**Crystals that contain hydrogen compared by volume per atom and density**

Here we compare volume per atom and density for 15 crystals that contain hydrogen. The values come from calculations with PBE, run in VASP 6.6.1. Unlike the other values, the mean atomic mass is not computed. It is read off the formula.

| crystal | structure | mean atomic mass (u) | volume per atom (Å³) | density (g/cm³) |
|---|---|---|---|---|
| Ta4H3 | I-43d | 103.83 | 11.5 | 15.0 |
| MgIr2H2 | P6/mmm | 82.15 | 11.0 | 12.4 |
| ZrPb3H | Pm-3m | 142.77 | 23.1 | 10.3 |
| PtH2 | CdI2 type | 65.70 | 11.2 | 9.7 |
| HfBiH2 | P6/mmm | 97.37 | 18.9 | 8.6 |
| SbH | rock salt | 61.38 | 14.7 | 6.9 |
| Zn2H3 | R-3m | 26.76 | 10.3 | 4.3 |
| Zr2H3 | P4/mmm | 37.09 | 14.9 | 4.1 |
| CuMoH6 | P-6m2 | 20.69 | 8.4 | 4.1 |
| Cs2B4H | P4/mmm | 44.30 | 18.1 | 4.1 |
| AlH2 | Cmmm | 9.67 | 8.8 | 1.8 |
| AlH5 | P-43m | 5.34 | 6.8 | 1.3 |
| K3H | P6_3/mmc | 29.58 | 48.4 | 1.0 |
| Be2H3O | P-3m1 | 6.17 | 10.2 | 1.0 |
| BeH2 | P6_422 | 3.68 | 8.7 | 0.7 |

Of all the crystals here, K3H has the largest volume per atom. Its value is 48.4 Å³. The smallest volume per atom is that of AlH5, 6.8 Å³. Crystals with a larger volume per atom mostly have a higher mean atomic mass as well. The trend is not strict. Not every crystal fits. K3H has a larger volume per atom than Ta4H3 (48.4 Å³ against 11.5 Å³), but a lower mean atomic mass (29.58 u against 103.83 u).